Computed lattice parameter c and lattice parameter b for crystals of space group C222 that contain phosphorus

For 8 crystals of space group C222 that contain phosphorus, the table lists lattice parameter c and lattice parameter b. These are calculated values, obtained with LDA in CP2K.

```
crystal	c (Å)	b (Å)
In6SbAsP4	5.979	17.9288
In6AsP5	5.875	17.6126
AlGaIn4As2P4	5.754	17.3455
Al6SbAs4P	5.677	16.9958
Al5InP6	5.494	16.4701
Al6AsP5	5.463	16.3808
Ga6AsP5	5.439	16.3085
Al4Ga2As4PN	5.392	15.9059
```

If you rank the crystals by lattice parameter b and then by lattice parameter c, you get the same list both times. The 4 crystals that contain indium have a mean lattice parameter c of 5.776 Å, compared with 5.493 Å for the rest.

The lattice parameter c ranges from 5.392 Å for Al4Ga2As4PN up to 5.979 Å for In6SbAsP4. The series Al6AsP5 5.463 Å, Ga6AsP5 5.439 Å, In6AsP5 5.875 Å shows no consistent trend in lattice parameter c down the group.

These results don't show whether each crystal can be made, and a few of them have only ever existed on paper.